For 12 crystals that contain aluminium I computed the volume per atom and density with PBEsol in VASP 6.6.1, and the results are collected in the table below. The mean atomic mass is included for reference and follows from the formula, not from any calculation.

```
crystal       structure  mean atomic mass (u)  volume per atom (Å³)  density (g/cm³)
YSc2AlSi4O14         C2                  24.6                  11.4              3.6
CaLiAlAg          F-43m                  45.5                  19.3              3.9
Al6Sn              C2/m                  40.1                  17.9              3.7
AlGaIn2As2P2         C2                  67.3                  24.0              4.7
MnAlNi6          P4/mmm                  54.3                  10.8              8.3
Al3BAs4            P3m1                  48.9                  20.6              3.9
ScNbAl2Sb2         F222                  72.6                  19.3              6.2
NbAl10Mo            R-3                  38.2                  15.6              4.1
NbAl2CoNi2         Amm2                  53.9                  12.5              7.2
ZrZnAl2N4            Pm                  33.3                  11.9              4.6
Al2TeSe            Ima2                  65.1                  24.2              4.5
YAlB2N4             R3m                  24.2                   9.5              4.2
```

Al2TeSe has the largest volume per atom in the table at 24.2 Å³, while YAlB2N4 has the smallest at 9.5 Å³. Crystals with a larger volume per atom tend to have a higher mean atomic mass as well, though the trend is not strict. The trend breaks for Al6Sn relative to MnAlNi6, where a larger volume per atom (17.9 Å³ rather than 10.8 Å³) comes with a mean atomic mass that is lower, namely 40.1 u rather than 54.3 u. CaLiAlAg versus NbAl2CoNi2 breaks the pattern too. Although CaLiAlAg is the one with the larger volume per atom (19.3 Å³, where NbAl2CoNi2 has 12.5 Å³), its mean atomic mass is lower, with 45.5 u for CaLiAlAg compared with 53.9 u for NbAl2CoNi2.